This table holds calculated longitudinal speed of sound, transverse speed of sound, Poisson's ratio and Young's modulus for 17 crystals of space group P-1. The calculations used MACE-MPA-0 as implemented in MACE.

```
crystal       longitudinal speed of sound (km/s)  transverse speed of sound (km/s)  Poisson's ratio  Young's modulus (GPa)
ZrTiSiSnO8                                  8.22                               4.5             0.28                 272.69
MgGe2O5                                     7.04                               4.0             0.26                 198.84
Li4GeO4                                     6.72                               3.9             0.25                 110.78
HfSiSn2O8                                   7.06                               3.8             0.29                 285.19
CaMg5W2O12                                  6.48                               3.6             0.28                 173.53
CaNbVO6                                     6.17                               3.5             0.27                 115.76
Sr5Sb3O12                                   5.74                               3.2             0.28                 145.66
In2PO5                                      5.24                               2.9             0.28                 115.12
Y2Sc4As3Te3                                 4.79                               2.8             0.24                 107.15
MgZnH4Se2O10                                4.91                               2.7             0.29                  62.03
BaSrCu2O4                                   4.98                               2.6             0.30                  98.91
CaCd3C4O12                                  5.30                               2.6             0.35                  73.01
PdPtAs4                                     4.42                               2.3             0.30                 116.38
Al2AgAu                                     3.94                               1.9             0.34                  85.25
ZrTa8Nb                                     3.71                               1.3             0.43                  69.04
CsKTl2O2                                    2.20                               1.2             0.28                  23.63
NaLiAg8Cl10                                 3.05                               1.1             0.42                  16.87
```

NaLiAg8Cl10 sits at the bottom in Young's modulus with 16.87 GPa. HfSiSn2O8 sits at the top with 285.19 GPa. A higher Young's modulus mostly goes with a higher transverse speed of sound in this table. Sr5Sb3O12 runs against this: its Young's modulus is higher than that of Li4GeO4 (145.66 GPa against 110.78 GPa), yet its transverse speed of sound is lower (3.2 km/s against 3.9 km/s).